# Films with (010) faces that contain oxygen: minimum direct gap, electron affinity, mean nearest-neighbour distance and surface energy

The table lists minimum direct gap, electron affinity, mean nearest-neighbour distance and surface energy for 10 films with (010) faces that contain oxygen, calculated with PBE in CP2K.

| crystal | crystal structure | film | minimum direct gap (eV) | electron affinity (eV) | mean nearest-neighbour distance (Å) | surface energy (J/m²) |
|---|---|---|---|---|---|---|
| TiGeO4(010) | Cmmm | 12.9 Å | 1.304 | 6.630 | 1.886 | 0.76 |
| SnSiO4(010) | Cmmm | 6.4 Å | 1.351 | 6.419 | 1.866 | 0.91 |
| SiGeO4(010) | Cmmm | 6.1 Å | 2.180 | 5.905 | 1.796 | 0.72 |
| Nb2O5(010) | Pmmn | 12.9 Å | 2.272 | 4.425 | 1.866 | 0.59 |
| Sr2ZnWO6(010) | P2_1/c | 11.2 Å | 2.377 | 3.673 | 2.007 | 1.08 |
| Ta2O5(010) | Pmmn | 13.0 Å | 2.378 | 4.332 | 1.900 | 0.67 |
| TiO2(010) | Pbca | 9.3 Å | 2.573 | 5.324 | 1.850 | 0.79 |
| ZrHfO4(010) | Cmmm | 13.8 Å | 3.510 | 3.993 | 2.022 | 0.84 |
| HfO2(010) | Pca2_1 | 5.1 Å | 3.751 | 3.619 | 1.986 | 1.73 |
| YTaO4(010) | P2_1/c | 9.9 Å | 3.810 | 3.513 | 1.951 | 0.89 |

The largest minimum direct gap in the table belongs to YTaO4(010) (3.810 eV), the smallest to TiGeO4(010) (1.304 eV). Crystals with a larger electron affinity mostly have a smaller minimum direct gap.

Compare TiO2(010) (electron affinity 5.324 eV, minimum direct gap 2.573 eV) with Sr2ZnWO6(010) (electron affinity 3.673 eV, minimum direct gap 2.377 eV). Here the crystal with the larger electron affinity has the larger minimum direct gap. A close match in electron affinity between Sr2ZnWO6(010) and HfO2(010) (3.673 eV, 3.619 eV) is accompanied by a clear difference in minimum direct gap (2.377 eV, 3.751 eV).